Calculated density and volume per atom for crystals of space group Cm that contain tin

MACE-MPA-0 calculations in MACE gave the density and volume per atom listed here for 9 crystals of space group Cm that contain tin. The mean atomic mass was derived from the formula alone. It remains open from these calculations whether all the crystals can be made. Several are only hypothetical.

```
crystal      density (g/cm³)  mean atomic mass (u)  volume per atom (Å³)
Ge2SnTe2S               5.46                 91.87                 27.96
SiGe4Sn3                5.12                 84.34                 27.35
SiSn                    4.48                 73.40                 27.22
In3CuAu2Sn6             7.97                126.18                 26.27
Si3Ge9Sn4               4.94                 75.80                 25.50
Si2GeSn                 4.19                 61.88                 24.54
Si5Ge3Sn2               4.16                 59.57                 23.78
Si4Sn                   3.31                 46.21                 23.17
SiGe4Sn3C2              5.56                 69.88                 20.88
```

Of the crystals listed, Ge2SnTe2S had the largest volume per atom, 27.96 Å³, and SiGe4Sn3C2 the smallest volume per atom, 20.88 Å³. On the whole, a larger volume per atom went with a higher mean atomic mass in this table. SiGe4Sn3 and In3CuAu2Sn6 did not fit the tendency. SiGe4Sn3 had the larger volume per atom, 27.35 Å³ against 26.27 Å³, and still the lower mean atomic mass, 84.34 u against 126.18 u.